Calculated densities of crystals that contain vanadium

For 12 crystals that contain vanadium, the densities were calculated with r2SCAN using GPAW, and the results are collected below. The mean atomic mass is not a calculated result but follows from the chemical formula.

| crystal | structure | density (g/cm³) | mean atomic mass (u) |
|---|---|---|---|
| VO2F | P4/mmm | 3.383 | 25 |
| V2MnO4 | spinel | 4.784 | 32 |
| V2PC | P6_3/mmc | 5.413 | 36 |
| V2O | C222 | 5.871 | 39 |
| Ti3V2Si3 | P6_3/mcm | 4.784 | 41 |
| Sr2VInO6 | Fm-3m | 5.730 | 44 |
| HfVO4 | P4/mmm | 8.229 | 49 |
| Cs2NaVCl6 | Fm-3m | 3.327 | 55 |
| V3Ag | Cu3Au type | 7.501 | 65 |
| TaNbV2Ni12 | Fmm2 | 9.736 | 68 |
| V7Ir | I4/mmm | 8.514 | 69 |
| TaVMoC2 | R3m | 10.182 | 70 |

Cs2NaVCl6 sits at the bottom of the density range with 3.327 g/cm³, and TaVMoC2 at the top with 10.182 g/cm³. In most cases, the higher the mean atomic mass, the higher the density. Cs2NaVCl6 runs against this trend: its mean atomic mass is higher than that of V2PC (55 u against 36 u), yet its density is lower (3.327 g/cm³ against 5.413 g/cm³). Density is mean atomic mass over volume per atom, so the heavier atoms of Cs2NaVCl6 are more than offset by their larger volume per atom (27.57 Å³ against 11.11 Å³). For this reason Cs2NaVCl6 is less dense than V2PC.